**Density of states near the Fermi level and Fermi velocity of crystals of the CsCl type**

For 15 crystals of the CsCl type, the density of states near the Fermi level and Fermi velocity were calculated with PBEsol using FLEUR, and the results are collected in the table below. The crystal structures had been relaxed with PBE before these calculations were carried out. Unlike the other columns, the mean atomic mass was not calculated. It is fixed by the formula of each crystal.

```
crystal	DOS within 0.2 eV of the Fermi level (states/eV per atom)	mean atomic mass (u)	mean Fermi velocity (×10⁵ m/s)
AuW	1.3	190.41	3.5
LaMg	1.0	81.61	3.5
LaZn	1.1	102.14	4.0
TaNb	1.5	136.93	5.3
ZrRh	1.0	97.07	5.4
SrHg	0.7	144.11	6.0
YAu	0.6	142.94	6.1
NiSi	0.3	43.39	6.8
CaCd	0.7	76.24	6.9
CaIn	0.5	77.45	8.8
LiAg	0.3	57.41	8.9
AlAg	0.5	67.43	9.1
ZrOs	0.2	140.73	9.1
AgPb	0.4	157.53	10.8
ZnAg	0.3	86.62	14.0
```

At the top of the range for density of states near the Fermi level is TaNb, with 1.5 states/eV per atom. At the bottom is ZrOs, with 0.2 states/eV per atom. Crystals with a higher Fermi velocity tend to have a lower density of states near the Fermi level, although the trend is not perfect.

Compare AlAg with NiSi: AlAg has the higher Fermi velocity (9.1 ×10⁵ m/s against 6.8 ×10⁵ m/s) but the higher density of states near the Fermi level (0.5 states/eV per atom against 0.3 states/eV per atom). TaNb and LaMg also go against the trend. The Fermi velocity of TaNb is higher than that of LaMg (5.3 ×10⁵ m/s and 3.5 ×10⁵ m/s respectively), but the density of states near the Fermi level of TaNb, at 1.5 states/eV per atom, is higher than the 1.0 states/eV per atom found for LaMg.